We run LDA calculations in SIESTA on 20 crystals that contain cobalt and collect their formation energy, density and mean nearest-neighbour distance in the table below.

```
crystal        structure  formation energy (eV/atom)  density (g/cm³)  mean nearest-neighbour distance (Å)
Al3Co         Cu3Au type                     -0.2433             4.50                                2.633
TiCo2Mo             Cmmm                     -0.1860             8.92                                2.553
Mn2CoSb            F-43m                      0.1709             9.57                                2.539
Al4CoNi2Ag        P4/mmm                     -0.5009             6.66                                2.480
Al2CoCu          Heusler                     -0.4229             6.26                                2.476
Al4CoAgRu2          R-3m                     -0.5192             7.65                                2.472
Co5Re3              Pmm2                      0.0469            15.15                                2.467
CoRuMo4             R-3m                      0.7097             9.60                                2.458
Co4NiCu2Ir          P2/m                      0.1555            11.74                                2.448
Ta2Co9W              R3m                     -0.3106            13.44                                2.432
Ta2Co9Mo             R3m                     -0.2847            12.31                                2.431
CoMoSe2S2             Cm                     -0.5439             6.04                                2.314
CoIrSi2           Pmn2_1                     -0.6733            10.19                                2.298
Co4Si3Ge              R3                     -0.6478             7.65                                2.296
Co6NiPtSi8            R3                     -0.6940             7.95                                2.296
Co2Ni2PtSi10         R3m                     -0.5303             6.00                                2.290
Co2Ni3Si10          R-3m                     -0.5526             5.10                                2.276
Co2CuS4           spinel                     -0.6678             5.13                                2.212
ZnCoO2              R-3m                     -1.3424             7.23                                2.079
CoPdO2              R-3m                     -1.1956             8.36                                1.894
```

When the formation energy goes up, the mean nearest-neighbour distance mostly goes up with it. Compare CoRuMo4 with Al3Co. With 0.7097 eV/atom against -0.2433 eV/atom, CoRuMo4 has the higher formation energy, yet its mean nearest-neighbour distance of 2.458 Å comes out smaller than the 2.633 Å we find for Al3Co.